The following table contains calculated values: the formation energy, volume per atom and density of 8 crystals of space group Cmcm, obtained with PBE in VASP 6.6.1. The column with the mean atomic mass requires no calculation, since it is determined by the formula alone.

\begin{tabular}{lrrrr}
\hline
crystal & formation energy (eV/atom) & volume per atom (Å³) & mean atomic mass (u) & density (g/cm³) \\
\hline
Cu2AuPdSn2 & -0.1774 & 17.94 & 111.32 & 10.30 \\
Co4Pd & 0.0242 & 11.85 & 68.43 & 9.59 \\
CoPtRuSi6 & -0.4025 & 14.72 & 58.18 & 6.56 \\
SrLuCuS3 & -1.6613 & 21.39 & 70.39 & 5.46 \\
KAu2Br3 & -0.6613 & 41.66 & 112.12 & 4.47 \\
Zn3Se2S & -0.5188 & 27.66 & 64.36 & 3.86 \\
RbNaSe & -0.9231 & 35.43 & 62.48 & 2.93 \\
CsKCl2 & -1.9392 & 37.60 & 60.73 & 2.68 \\
\hline
\end{tabular}

- As the density increases, the volume per atom mostly decreases.
- KAu2Br3 and RbNaSe form an exception: with density values of 4.47 g/cm³ and 2.93 g/cm³, the volume per atom of KAu2Br3 (41.66 Å³) is larger than that of RbNaSe (35.43 Å³).
- The higher density of KAu2Br3 despite its larger volume per atom is explained by its higher mean atomic mass, 112.12 u compared with 62.48 u for RbNaSe.
- The volume per atom is largest for KAu2Br3, at 41.66 Å³, and smallest for Co4Pd, at 11.85 Å³.

With PBE, volumes tend to be slightly larger than measured, which makes the densities slightly too low.